### Crystals that contain silicon, calculated volume per atom and Debye temperature

Calculated values (r2SCAN, the unnamed code) of the volume per atom and Debye temperature are tabulated for 6 crystals that contain silicon. Unlike the other columns, the mean atomic mass is fixed by the formula.

| crystal | structure | volume per atom (Å³) | elastic Debye temperature (K) | mean atomic mass (u) |
|---|---|---|---|---|
| TiSiC2 | P3m1 | 11.7 | 724.0 | 25.0 |
| ZnCd2Co6Si3 | Cmmm | 11.9 | 484.5 | 60.7 |
| NbSi2 | I4/mmm | 14.7 | 670.9 | 49.7 |
| HfPtSi | half-Heusler | 18.7 | 310.8 | 133.9 |
| Si7Ge4C | Cm | 19.1 | 527.6 | 41.6 |
| ZrHfSiGe | P4/mmm | 19.8 | 322.9 | 92.6 |

The highest Debye temperature in the table is found for TiSiC2 (724.0 K), the lowest for HfPtSi (310.8 K). As a rule, the mean atomic mass falls as the Debye temperature rises in this table. NbSi2 and Si7Ge4C run against this. NbSi2 has the higher Debye temperature (670.9 K against 527.6 K), but its mean atomic mass, 49.7 u, is higher than the 41.6 u of Si7Ge4C.